So what's in the table: 6 point defects in crystals that contain aluminium, with maximum gap near the Fermi level and maximum atomic spin moment for each, worked out using optB88-vdW in VASP 6.6.1. The structures themselves were relaxed beforehand with r2SCAN.

```
crystal    crystal structure                             defect  max. gap near the Fermi level (eV)  max. spin moment of an atom (μB)
GaAlN2                    Cm  Al interstitial, cell of 37 atoms                               1.311                               0.2
AlGa2N3                 Imm2         Ti-doped, cell of 30 atoms                               2.778                               0.7
ScAlO3                   R3c                             25% Zr                               4.564                               0.4
AlN              zinc blende        N vacancy, cell of 53 atoms                               2.795                               0.0
LaYAl2O6                 R32         Zr-doped, cell of 40 atoms                               3.889                               0.6
Sc2AlGaO6                 Cm                             25% Mg                               2.837                               0.5
```

As far as this table goes, maximum atomic spin moment and maximum gap near the Fermi level look unrelated. The range of maximum gap near the Fermi level runs from 1.311 eV for the Al interstitial in GaAlN2 up to 4.564 eV for ScAlO3 with 25% Zr. If you split off the 3 crystals that contain oxygen, their average maximum gap near the Fermi level is 3.763 eV, compared with 2.295 eV for the others.